This covers 9 crystals that contain ruthenium. For each one the table gives formation energy and mean nearest-neighbour distance, calculated with PBEsol in VASP.

<table>
<tr><th>crystal</th><th>structure</th><th>formation energy (eV/atom)</th><th>mean nearest-neighbour distance (Å)</th></tr>
<tr><td>Ru2C3</td><td>P6_3/mmc</td><td>0.51</td><td>1.87</td></tr>
<tr><td>Ru3O4</td><td>Fd-3m</td><td>-0.46</td><td>2.01</td></tr>
<tr><td>Ru4Ge3C</td><td>R3</td><td>0.02</td><td>2.18</td></tr>
<tr><td>Co3RuSi8</td><td>Pmmm</td><td>-0.51</td><td>2.31</td></tr>
<tr><td>Ni2PdRu2Si10</td><td>R3m</td><td>-0.39</td><td>2.37</td></tr>
<tr><td>Ru2AsP</td><td>Pmn2_1</td><td>-0.44</td><td>2.40</td></tr>
<tr><td>Al4NiCuRhRu</td><td>Pm</td><td>-0.68</td><td>2.52</td></tr>
<tr><td>NiRuMo</td><td>C2/m</td><td>0.07</td><td>2.56</td></tr>
<tr><td>Sc4Cu3Ru</td><td>Im-3m</td><td>-0.34</td><td>2.77</td></tr>
</table>

Al4NiCuRhRu has the lowest formation energy here, -0.68 eV/atom. At the other end is Ru2C3, with 0.51 eV/atom. I see no clear link between formation energy and mean nearest-neighbour distance in this table.